**Crystals that contain nitrogen: maximum atomic spin moment and degree of spin polarisation near the Fermi level**

The table lists the maximum atomic spin moment and degree of spin polarisation near the Fermi level of 14 crystals that contain nitrogen, calculated with PBE in SIESTA. Values of the mean atomic mass were obtained from the formula, not from the calculations.

```
crystal	structure	mean atomic mass (u)	max. spin moment of an atom (μB)	degree of spin polarisation (%)
Cs2Mn3SeN2	P6/mmm	67	4.333	48.4
Hf2CrMoN4	P4mm	70	2.839	9.3
VMnN2	R-3m	33	2.817	10.8
ZrHfCr2N4	Cmmm	54	2.802	31.0
TaMnN2	P-6m2	66	2.530	14.1
ZrTiCrN3	Imm2	39	2.382	17.1
HfCrN2	P-3m1	65	2.370	32.6
ZrTi2Cr2N5	R3m	36	2.273	20.5
Cd2Fe6CN	P4/mmm	59	2.239	68.1
TaCoN2	P-6m2	67	2.237	35.6
Zr3CrN4	R-3m	48	2.116	17.4
NbMnN	I4_1md	54	2.094	21.9
Fe2N	P-31m	42	1.595	49.0
CrMo3N4	P2/m	49	0.582	0.8
```

Of the crystals in the table, Cd2Fe6CN has the highest degree of spin polarisation near the Fermi level (68.1 %) and CrMo3N4 the lowest degree of spin polarisation near the Fermi level (0.8 %). Sorting the crystals by mean atomic mass does not produce any clear ordering in degree of spin polarisation near the Fermi level. The 7 crystals that contain chromium have a mean degree of spin polarisation near the Fermi level of 18.4 %, compared with 35.4 % for the others. The mean atomic mass is almost equal for Cs2Mn3SeN2 and TaMnN2, at 67 u and 66 u. The degree of spin polarisation near the Fermi level, in contrast, is 48.4 % for Cs2Mn3SeN2 and 14.1 % for TaMnN2.